Calculated electron affinity and ionisation energy for single layers

Calculations with HSE06 in Quantum ESPRESSO 7.5 gave the electron affinity and ionisation energy for 9 single layers, which are tabulated below. Prior to these calculations, the structures were relaxed with PBE.

| crystal | electron affinity (eV) | ionisation energy (eV) |
|---|---|---|
| CrPO4 | 4.956 | 9.21 |
| CdI2 | 3.839 | 7.30 |
| WMoO4 | 5.526 | 7.26 |
| HgI2 | 4.823 | 7.08 |
| CrI2Cl | 4.821 | 7.06 |
| BN | 0.948 | 6.59 |
| AlBN2 | 1.646 | 6.16 |
| B4PN3 | 1.929 | 5.70 |
| B2PN | 2.800 | 5.61 |

The largest electron affinity in the table was found for WMoO4, at 5.526 eV, and the smallest for BN, at 0.948 eV. A larger electron affinity was, as a rule, accompanied by a higher ionisation energy. The comparison of B2PN with BN ran counter to this: an electron affinity of 2.800 eV against 0.948 eV came with an ionisation energy of 5.61 eV against 6.59 eV, so the ionisation energy of B2PN was lower. The 4 crystals that contain boron had a mean electron affinity of 1.831 eV, compared with 4.793 eV for the others.